### Band gap and volume per atom of crystals of three elements

vdW-DF-C09 calculations in SIESTA gave the band gap and volume per atom listed here for 16 crystals of three elements. Unlike the other columns, the mean atomic mass is taken from the formula.

| crystal | structure | band gap (eV) | volume per atom (Å³) | mean atomic mass (u) |
|---|---|---|---|---|
| MgSiN2 | R3m | 1.4 | 11.0 | 20 |
| LiVO2 | R-3m | 0.0 | 8.3 | 22 |
| YH2F | P4/mmm | 2.4 | 19.3 | 27 |
| ZnSiO3 | R3m | 0.0 | 10.1 | 28 |
| GeSiC2 | P-6m2 | 1.2 | 14.7 | 31 |
| TiMoN2 | P-6m2 | 0.0 | 9.7 | 43 |
| TiWO4 | P-6m2 | 0.0 | 11.2 | 49 |
| Sr2SnO4 | I4/mmm | 2.5 | 15.1 | 51 |
| LaYO3 | P2_1/m | 3.9 | 14.7 | 55 |
| BaMoO3 | cubic perovskite | 0.0 | 13.1 | 56 |
| YIn2N3 | Immm | 0.3 | 13.4 | 60 |
| NiCu4Ag2 | I4mm | 0.0 | 12.7 | 76 |
| Al2NiOs | P4/mmm | 0.0 | 12.8 | 76 |
| TlCdCl3 | cubic perovskite | 1.8 | 27.4 | 85 |
| CaPb3Se4 | Pm-3m | 0.4 | 28.3 | 122 |
| W4Te5S3 | Cm | 0.6 | 22.2 | 122 |

The band gap averages 2.2 eV among the 3 crystals that contain yttrium and 0.6 eV among the rest. In most cases, a crystal with a larger volume per atom also has a larger band gap. Compare CaPb3Se4 and LaYO3: the volume per atom of CaPb3Se4 is larger (28.3 Å³ against 14.7 Å³), but its band gap is smaller (0.4 eV against 3.9 eV). BaMoO3 and MgSiN2 are another exception: BaMoO3 has the larger volume per atom (13.1 Å³ against 11.0 Å³), but its band gap is smaller (0.0 eV against 1.4 eV).